Below you'll find 17 crystals that contain dysprosium with their density, mean nearest-neighbour distance and maximum atomic spin moment. These are calculated values. The method was PBE, run in VASP. The mean atomic mass is simply taken from the composition.

```
crystal        structure  density (g/cm³)  mean nearest-neighbour distance (Å)  mean atomic mass (u)  max. spin moment of an atom (μB)
DyPtBi      half-Heusler             12.1                               2.9355                   189                               4.7
DyBi           CsCl type             10.1                               3.4120                   186                               4.5
DyBi2IO4          P4/mmm              8.4                               2.4590                    96                               4.8
DyCo2GeSn           I4mm              8.8                               2.5211                    94                               4.6
DyBi2ClO4         P4/mmm              8.1                               2.4172                    85                               4.8
DyFe2Ge2          I4/mmm              8.6                               2.5006                    84                               4.6
LaDyRu6BC3         P-6m2             10.2                               2.2894                    80                               4.6
LaDyRu6B3C         P-6m2              9.9                               2.3138                    79                               4.7
LaDyRu6B4         P6/mmm              9.8                               2.3347                    79                               4.7
Li2DyIn          Heusler              5.7                               3.0191                    73                               4.6
DyAl2        cubic Laves              5.8                               2.9517                    72                               4.6
SrDyPbSbO6         F-43m              7.5                               2.2149                    68                               4.8
BaSrDyNbO6         F-43m              6.3                               2.2237                    58                               4.8
DyY2ClO4          P4/mmm              5.3                               2.3625                    55                               4.8
SrCaDySbO6         F-43m              5.8                               2.2039                    51                               4.8
SrDyMgSbO6         F-43m              5.7                               2.1954                    49                               4.9
DyH3O3            P6_3/m              5.6                               1.1816                    31                               4.9
```

The highest density belongs to DyPtBi, with 12.1 g/cm³. The lowest belongs to DyY2ClO4, with 5.3 g/cm³. Crystals with a higher density mostly have a higher mean atomic mass as well. It is a tendency, not a strict rule.

Compare LaDyRu6BC3 with DyBi2IO4. LaDyRu6BC3 has the higher density of the two, 10.2 g/cm³ against 8.4 g/cm³. Its mean atomic mass is still lower, 80 u against 96 u. DyBi2IO4 has the heavier atoms on average. It still comes out less dense than LaDyRu6BC3. That is because its atoms take up more room: 19.04 Å³ for DyBi2IO4, 12.97 Å³ for LaDyRu6BC3. With density being mean atomic mass over volume per atom, the volume difference carries it. Averaged over the 3 crystals that contain ruthenium, the density is 10.0 g/cm³. For the rest it is 7.4 g/cm³. With 10.1 g/cm³ and 10.2 g/cm³, DyBi and LaDyRu6BC3 are close in density. In mean atomic mass they are not, at 186 u against 80 u.